The table lists the minimum direct gaps of 11 crystals that contain silicon, calculated with rev-vdW-DF2 in VASP 6.6.1. All crystal structures had first been relaxed with PBE. The mean atomic mass follows directly from the formula and is not a calculated value.

```
crystal,structure,minimum direct gap (eV),mean atomic mass (u)
Si2GeN4,Pm,3.6,26
K2SiO3,C2/c,2.6,26
SiC,R3m,3.0,20
Si2Sn,C2/m,0.6,58
SiC,zinc blende,4.6,20
SiGeO4,Cmmm,2.7,27
SiC3,P3m1,3.0,16
Si13Ge3,Cm,0.6,36
SnSiO4,Pmn2_1,1.8,35
Si7Ge,P-43m,0.4,34
Si11Ge,Pmm2,0.7,32
```

Where the minimum direct gap is larger, the mean atomic mass tends to be lower. Compare Si2GeN4 and SiC (R3m): Si2GeN4 has the larger minimum direct gap (3.6 eV, 3.0 eV), but the higher mean atomic mass (26 u, 20 u). At 4.6 eV, the minimum direct gap of SiC (zinc blende) is the largest. At 0.4 eV, that of Si7Ge is the smallest.